Results for crystals of space group R3m that contain oxygen: volume per atom, density and band gap

Calculated volume per atom, density and band gap for 6 crystals of space group R3m that contain oxygen are tabulated here. Method: AM05, program: VASP 6.6.1. Unlike the other columns, the mean atomic mass needs no calculation: the formula fixes it. Band gaps from AM05 are usually smaller than measured ones.

```
crystal    volume per atom (Å³)  density (g/cm³)  band gap (eV)  mean atomic mass (u)
MgZn4O5                   11.91              5.1          0.995                 36.58
Zn3GaInO6                 11.84              6.1          1.088                 43.33
BaTiO3                    13.00              6.0          2.388                 46.64
ZrHfSn2O6                 14.33              7.0          2.735                 60.31
ZrHfPb2O6                 14.37              9.0          3.078                 78.01
ZrHfGe2O6                 14.07              6.0          3.608                 51.10
```

ZrHfGe2O6 has the largest band gap (3.608 eV), MgZn4O5 the smallest (0.995 eV). As a rule, though not without exceptions, a crystal with a higher mean atomic mass also has a larger band gap. The comparison between ZrHfSn2O6 and ZrHfGe2O6 breaks the pattern. The mean atomic mass is 60.31 u for ZrHfSn2O6 and 51.10 u for ZrHfGe2O6, but the band gap of ZrHfSn2O6, 2.735 eV, is smaller than the 3.608 eV found for ZrHfGe2O6. Replacing one element by the next one down its group moves the band gap up at some steps and down at others: ZrHfGe2O6 3.608 eV, ZrHfSn2O6 2.735 eV, ZrHfPb2O6 3.078 eV.